For 11 gallium-doped crystals, we calculate the maximum gap near the Fermi level, change in volume per atom and distance to the site's neighbours with PBEsol, running the calculations in the unnamed code, and collect the results in the table below.

```
crystal,crystal structure,defect,max. gap near the Fermi level (eV),change in volume (%),mean distance to neighbours (Å)
ZnCd3HgTe5,Cm,"Ga-doped, cell of 30 atoms",0.225,-0.05,2.70
In2S3,R-3c,"Ga-doped, cell of 30 atoms",0.413,-1.56,2.50
Zn4SeS3,P-43m,"Ga-doped, cell of 32 atoms",1.374,1.32,2.47
MgZn4O5,I4/mmm,"Ga-doped, cell of 50 atoms",1.104,0.96,2.04
TiNi4SiO8,F-43m,"Ga-doped, cell of 28 atoms",0.795,0.82,2.00
In2Ge2O7,Fd-3m,"Ga-doped, cell of 44 atoms",1.250,0.62,1.97
AlInO3,P6_3/mmc,"Ga-doped, cell of 40 atoms",2.167,0.72,1.94
MgZn3O4,Cm,"Ga-doped, −2.4% biaxial strain in the (11-20) plane, cell of 32 atoms",0.850,0.53,1.88
ZnAg2O4,I4_1/amd,"Ga-doped, cell of 28 atoms",0.314,0.22,1.87
ZnAg2SiO4,Pc,"Ga-doped, cell of 32 atoms",0.439,0.85,1.85
CaTiGeO5,C2/c,"Ga-doped, cell of 32 atoms",2.772,1.30,1.83
```

Where the change in volume per atom is larger, the maximum gap near the Fermi level tends to be larger too. Compare Ga-doped MgZn4O5 with Ga-doped AlInO3. The change in volume per atom is larger for Ga-doped MgZn4O5, 0.96 % against 0.72 %, and still the maximum gap near the Fermi level of Ga-doped MgZn4O5 is smaller: 1.104 eV against 2.167 eV. Between Ga-doped ZnCd3HgTe5, at 0.225 eV, and Ga-doped CaTiGeO5, at 2.772 eV, lie the maximum gaps near the Fermi level of all the other crystals.